# Computed Debye temperature, entropy at 298 K and volume per atom for crystals that contain lithium

Using LDA as implemented in VASP 6.6.1, we computed the Debye temperature, entropy at 298 K and volume per atom of 9 crystals that contain lithium. The table below summarizes these values.

| crystal | structure | elastic Debye temperature (K) | entropy at 298 K (J/(K·mol of atoms)) | volume per atom (Å³) |
|---|---|---|---|---|
| LiI | rock salt | 221.1 | 40.26 | 24.54 |
| Na5Li3Te4 | P-43m | 210.7 | 37.06 | 27.12 |
| LiAlAg2 | Heusler | 322.5 | 32.49 | 14.66 |
| Li2Te | antifluorite | 277.3 | 29.00 | 21.56 |
| LiCl | rock salt | 458.4 | 27.31 | 15.38 |
| Li2AlPd | F-43m | 391.3 | 24.30 | 13.34 |
| Li2S | antifluorite | 611.7 | 18.90 | 14.42 |
| LiZnN | half-Heusler | 694.2 | 17.13 | 9.19 |
| Li2O | antifluorite | 1000.8 | 11.25 | 7.61 |

Crystals with a higher Debye temperature tend to have a lower entropy at 298 K. The trend does not hold for LiI and Na5Li3Te4. Although the Debye temperature of LiI, 221.1 K, is higher than that of Na5Li3Te4, 210.7 K, its entropy at 298 K is higher, at 40.26 J/(K·mol of atoms) against 37.06 J/(K·mol of atoms).